The table below lists the change in volume per atom and distance to the site's neighbours of 11 point defects in crystals that contain zinc, all calculated with SevenNet-l3i5 in SevenNet.

```
crystal,crystal structure,defect,change in volume (%),mean distance to neighbours (Å)
Mg3ZnO4,Cmmm,"16.7% Sb, −1% biaxial strain in the (001) plane",10.506,2.3533
Mg2ZnSe2S,I-4m2,20% As,1.978,2.6853
Mg2ZnO3,I4/mmm,"16.7% N, +0.75% biaxial strain in the (001) plane",1.874,2.1616
MgZn3O4,Cm,"F-doped, −2.4% biaxial strain in the (11-20) plane, cell of 32 atoms",1.003,2.1525
ZnGeSeC,I2_12_12_1,"25% Ga, +3% biaxial strain in the (100) plane",0.910,1.9978
ZnAg2SiS4,Pc,"Ge-doped, cell of 32 atoms",0.908,2.2562
MgZn2O3,P3m1,"N-doped, cell of 24 atoms",0.257,2.0175
ZnS,P6_3mc,"Al-doped, cell of 36 atoms",0.192,2.3002
Zn2TeS,R3m,"P-doped, cell of 28 atoms",-0.273,2.3583
MgZnO2,P3m1,"16.7% N, +2.4% biaxial strain in the (0001) plane",-0.376,2.0328
ZnHgSe2,R3m,"Al-doped, −1% biaxial strain in the (0001) plane, cell of 28 atoms",-1.063,2.4211
```

Of all the crystals in the table, Mg2ZnSe2S with 20% As has the largest distance to the site's neighbours, at 2.6853 Å, and ZnGeSeC with 25% Ga the smallest distance to the site's neighbours, at 1.9978 Å. The distance to the site's neighbours and the change in volume per atom seem to vary independently in this set of crystals, with no clear pattern linking them. The 4 crystals that contain sulfur have a mean distance to the site's neighbours of 2.4000 Å, while the rest average 2.1624 Å.